### Point defects in crystals that contain germanium and their distance to the site's neighbours and change in volume per atom

The table below lists the distance to the site's neighbours and change in volume per atom of 12 point defects in crystals that contain germanium, as calculated with r2SCAN in the unnamed plane-wave code.

```
crystal      crystal structure                      defect  mean distance to neighbours (Å)  change in volume (%)
CdCu2GeTe4               I-42m  As-doped, cell of 32 atoms                             2.44                 -1.64
ThGeSe                  I4/mmm                      25% Cl                             3.10                 -0.48
ZnCu2GeTe4                 I-4  Li-doped, cell of 40 atoms                             2.66                 -0.21
GeSn7                    P-43m  Ga-doped, cell of 32 atoms                             2.67                 -0.16
Ge3Sn                   Pmn2_1                     4.17% P                             2.53                 -0.02
Si5Ge7Sn2                 Imm2  Al-doped, cell of 28 atoms                             2.49                  0.70
ZnCu2GeS4                I-42m                    3.12% Cl                             2.53                  0.88
ZnGeP2                   I-42d  In-doped, cell of 40 atoms                             2.52                  1.59
GeSn                  wurtzite  Sb-doped, cell of 36 atoms                             2.85                  1.67
ThGeTe                  I4/mmm                      25% Sn                             3.11                  2.16
Ag2HgGeTe3S                 Cm  Br-doped, cell of 32 atoms                             2.77                  2.98
GeO2                    P3_121  Te-doped, cell of 27 atoms                             1.96                  5.30
```

For this set, the change in volume per atom and the distance to the site's neighbours appear to be unrelated. The distance to the site's neighbours is largest for ThGeTe with 25% Sn, at 3.11 Å, and smallest for Te-doped GeO2, at 1.96 Å.